Calculated band gap and ionisation energy of films with (11-20) faces that contain nitrogen

Listed here are 9 films with (11-20) faces that contain nitrogen together with their band gap and ionisation energy. The calculations used r2SCAN+rVV10 as implemented in the unnamed code.

| crystal | crystal structure | film | band gap (eV) | ionisation energy (eV) |
|---|---|---|---|---|
| Al3GaP2N2(11-20) | P3m1 | 3.5 Å | 3.03 | 6.054 |
| Al2PN(11-20) | P3m1 | 7.0 Å | 1.94 | 5.490 |
| MgCN2(11-20) | P6_3/mmc | 8.1 Å | 3.56 | 5.327 |
| ScInN2(11-20) | – | 7 Å, Sc at the surface | 1.65 | 4.744 |
| ZrZnN2(11-20) | P3m1 | 6.5 Å | 2.49 | 4.573 |
| YScIn2N4(11-20) | – | 7 Å, Y at the surface | 1.46 | 4.254 |
| ZnMoN2(11-20) | P6_3/mmc | 5.8 Å | 0.21 | 4.077 |
| Y2ScGaN4(11-20) | R3m | 4.9 Å | 0.62 | 3.408 |
| LaY4N5(11-20) | R-3m | 7.0 Å | 1.13 | 2.842 |

Al3GaP2N2(11-20) and LaY4N5(11-20) mark the two ends of the range in ionisation energy, with 6.054 eV and 2.842 eV. On the whole, band gap follows ionisation energy: where the ionisation energy is higher, the band gap tends to be larger. Compare ZnMoN2(11-20) with LaY4N5(11-20). ZnMoN2(11-20) has the higher ionisation energy, 4.077 eV against 2.842 eV, and still its band gap of 0.21 eV is smaller than the 1.13 eV of LaY4N5(11-20). A mean ionisation energy of 3.501 eV holds for the 3 crystals that contain yttrium, against 5.044 eV for the rest.